### Summary of defect formation energy and maximum shift of a host atom in titanium vacancies

The table lists the defect formation energy and maximum shift of a host atom of 10 titanium vacancies, calculated with PET-MAD-S 1.6 in UPET 0.3.1.

\begin{tabular}{lrrrr}
\hline
crystal & crystal structure & defect & defect formation energy (eV) & max. shift of a host atom (Å) \\
\hline
HfTi7N4 & Amm2 & Ti vacancy (site 3 of 4), cell of 23 atoms & 3.687 & 0.1 \\
ZrTiCN & P4/mmm & Ti vacancy, cell of 31 atoms & 4.496 & 0.2 \\
ZrTiN & Cmmm & Ti vacancy, cell of 23 atoms & 3.079 & 0.2 \\
ZrTiN2 & Cmmm & Ti vacancy (site 2 of 2), cell of 31 atoms & 3.129 & 0.1 \\
ZrHfTi2N4 & I-4m2 & Ti vacancy (site 1 of 2), cell of 31 atoms & 2.422 & 0.1 \\
ZrTi3P2Te4 & – & Ti vacancy (site 3 of 3), sheet, cell of 19 atoms & 3.706 & 0.5 \\
Hf2Ti4C3N3 & C2 & Ti vacancy (site 1 of 2), cell of 35 atoms & 5.637 & 0.1 \\
TiAlRu2 & Heusler & Ti vacancy, cell of 31 atoms & 5.694 & 0.1 \\
TiTa3C4 & Cmmm & Ti vacancy, cell of 31 atoms & 5.419 & 0.1 \\
HfTi3N4 & R-3m & Ti vacancy (site 2 of 2), cell of 31 atoms & 2.992 & 0.1 \\
\hline
\end{tabular}

No clear link between defect formation energy and maximum shift of a host atom appears in these data. In this set, the defect formation energy is highest for the Ti vacancy in TiAlRu2 (5.694 eV) and lowest for the Ti vacancy in ZrHfTi2N4 (2.422 eV).

Energies of the defects, all neutral, refer to exchange of atoms with the pure elements.